For 10 crystals of space group Amm2, the table gives the volume per atom and density as calculated with PBEsol in Quantum ESPRESSO.

| crystal | volume per atom (Å³) | density (g/cm³) |
|---|---|---|
| Zr3TiO8 | 10.8 | 5.8 |
| CaTaNb2O6 | 12.4 | 6.8 |
| BaSrRu2O6 | 12.4 | 7.0 |
| MgSiSb2O8 | 12.6 | 4.7 |
| Hf3Ti5N4 | 13.2 | 8.7 |
| CsBC7 | 14.5 | 2.9 |
| LaNbCoAu | 20.3 | 10.0 |
| Al3GaP4 | 20.4 | 2.8 |
| Al2GaInP4 | 21.5 | 3.5 |
| Hg4Te2SeS | 30.8 | 7.9 |

In this table, the volume per atom and the density are not related in any clear way. Mean atomic mass in u, divided by volume per atom in Å³ and multiplied by 1.6605, gives the density in g/cm³. The volume per atom ranges from 10.8 Å³ for Zr3TiO8 to 30.8 Å³ for Hg4Te2SeS.